We calculate the Young's modulus and density of 15 crystals that contain oxygen with PBE in VASP, and the following table reports the results.

```
crystal               structure  Young's modulus (GPa)  density (g/cm³)
ScInCu2O4                 P-3m1                    111              5.3
ScTaO4                    I-4m2                    150              5.9
CaTiSO2                  P4/mmm                    180              3.4
SrTaO3         cubic perovskite                    212              7.8
SrCaSn2O6                 Fm-3m                    214              5.6
AlInO3                      R32                    220              5.8
Ba2Ta2O7                  Fd-3m                    222              7.5
PbTiO3         cubic perovskite                    232              8.1
Ba4ZrHf2SnO12            I4/mmm                    236              7.3
Zr3GeO8                    Immm                    238              5.4
NaLaTi2O6                 Fm-3m                    255              5.0
IrRu3O8                    Cmmm                    266              8.0
SiGeO4                    I-4m2                    276              4.6
TcO3                  ReO3 type                    295              4.6
SiO2                   I4_1/amd                    368              3.8
```

For the Young's modulus, SiO2 marks the upper end of the table at 368 GPa, and ScInCu2O4 marks the lower end at 111 GPa. The data reveal no systematic link between the Young's modulus and the density. Consider SrTaO3 and SrCaSn2O6. Their Young's modulus nearly coincides at 212 GPa and 214 GPa, while the density takes the distinct values 7.8 g/cm³ and 5.6 g/cm³.